Crystals of space group Imm2 compared by volume per atom and band gap

What this table holds is the volume per atom and band gap of 12 crystals of space group Imm2. None of it is measured: every value comes from PBEsol calculations run in Quantum ESPRESSO 7.5. The band gaps from PBEsol are usually on the small side compared with measured ones.

```
crystal	volume per atom (Å³)	band gap (eV)
Al2InP3	21.93	1.42
AlGaInP3	21.83	1.41
AlGa2In2P5	22.14	1.20
Al2GaIn2N5	12.44	0.97
B3Sb2As	16.36	0.63
B3SbP2	13.35	0.48
Al2Ga2InSb5	29.94	0.28
Ga2BAs2P	18.40	0.25
In3As2P	27.22	0.00
VNiPt	12.64	0.00
La2HgSi2Pb	25.22	0.00
ZrVN2	10.34	0.00
```

Of the crystals here, 5 contain aluminium. Their mean band gap is 1.06 eV, against 0.19 eV for the others. As far as this table goes, the band gap and the volume per atom have no clear connection.